Computed minimum direct gaps of selected crystals that contain cadmium

The table below gives the minimum direct gaps of 8 crystals that contain cadmium, calculated with RPBE in Elk. These calculations start from structures that had already been relaxed with PBEsol. The mean atomic mass is not a result of the calculations. It follows directly from the formula.

| crystal | minimum direct gap (eV) | mean atomic mass (u) |
|---|---|---|
| Cd2PI (R3m) | 0.277 | 95.7 |
| CdSe (wurtzite) | 0.833 | 95.7 |
| CdTe (zinc blende) | 0.899 | 120.0 |
| CdTe (wurtzite) | 0.939 | 120.0 |
| ZnCdSeS (Pmm2) | 1.189 | 72.2 |
| ZnCd3SeS3 (R3m) | 1.308 | 72.2 |
| CdS (wurtzite) | 1.410 | 72.2 |
| CdZnS2 (P-4m2) | 1.677 | 60.5 |

At 1.677 eV, the minimum direct gap of CdZnS2 is the largest in the set. At the other end is Cd2PI, with 0.277 eV. As a rule, the mean atomic mass is lower where the minimum direct gap is larger, though the trend is not strict. One exception is CdTe (zinc blende). Its minimum direct gap of 0.899 eV is larger than the 0.277 eV of Cd2PI, but its mean atomic mass, 120.0 u, is higher than that of Cd2PI, 95.7 u.